The table below collects the longitudinal speed of sound, Poisson's ratio and bulk modulus for 14 crystals that contain phosphorus, computed with PET-OMat-S in UPET.

```
crystal,structure,longitudinal speed of sound (km/s),Poisson's ratio,bulk modulus (GPa)
GaIn4Bi2P3,Imm2,3.47,0.3182,44
K4CuP2,R-3m,3.80,0.2892,17
GaIn2Sb2P,P3m1,3.80,0.2777,44
In2Ni3PBr,R3m,3.98,0.2938,69
Al2In2BiP3,Amm2,4.54,0.2743,56
AlGa3In4As4P4,P1,4.77,0.2605,60
WP2,P-6m2,4.96,0.2638,114
Al4Cu2AsPSe4,C222,5.20,0.2912,67
SrLiAl3P4,P-43m,5.54,0.4020,58
Al3Ga2As3P2,Cm,5.78,0.2478,69
VMnP2,P-3m1,7.02,0.2382,146
Al3PN2,Cmc2_1,9.52,0.2317,142
Al4PN3,P-43m,9.52,0.2728,155
AlB4P5,Cm,9.70,0.1797,127
```

Of all the crystals here, SrLiAl3P4 gives the highest Poisson's ratio, 0.4020, and AlB4P5 the lowest Poisson's ratio, 0.1797. There's a trend here: go to a higher Poisson's ratio and the longitudinal speed of sound tends to be lower.

One exception is SrLiAl3P4 against GaIn2Sb2P: SrLiAl3P4 has the higher Poisson's ratio (0.4020 against 0.2777), yet its longitudinal speed of sound is higher, 5.54 km/s against 3.80 km/s. Look at Al2In2BiP3 and Al4PN3. Their Poisson's ratio is nearly the same (0.2743, 0.2728), but the longitudinal speed of sound is not: 4.54 km/s for Al2In2BiP3, 9.52 km/s for Al4PN3.

So keep in mind that some of these crystals exist only on paper. Calculations of this kind cannot say whether all of them can be made.